With PBEsol+DMFT in w2dynamics, we calculate the maximum lasting d-shell moment, quasiparticle mass enhancement and maximum instantaneous d-shell moment of 10 crystals of space group I4/mcm and list them below. The structures come from an earlier relaxation with PBEsol. DMFT describes the paramagnet at 600 K.

| crystal | max. lasting moment of a d shell (μB) | mass enhancement | max. instantaneous moment of a d shell (μB) |
|---|---|---|---|
| In2Rh | 0.0 | 1.1 | 1.141 |
| CoGe2 | 0.1 | 1.2 | 1.374 |
| In2Co | 0.2 | 1.4 | 1.401 |
| Mn2B | 0.4 | 1.5 | 1.973 |
| SrMoO3 | 0.5 | 1.5 | 1.751 |
| Mn2C | 0.5 | 1.6 | 2.000 |
| CaMoO3 | 0.6 | 1.6 | 1.794 |
| FeGe2 | 0.8 | 2.3 | 1.826 |
| Fe2B | 0.9 | 2.1 | 1.929 |
| MnGe2 | 1.2 | 2.4 | 2.194 |

Where the maximum instantaneous d-shell moment is larger, the quasiparticle mass enhancement tends to be larger too. Compare Mn2C and FeGe2. The maximum instantaneous d-shell moment of Mn2C is larger, 2.000 μB against 1.826 μB, but its quasiparticle mass enhancement is smaller: 1.6 against 2.3.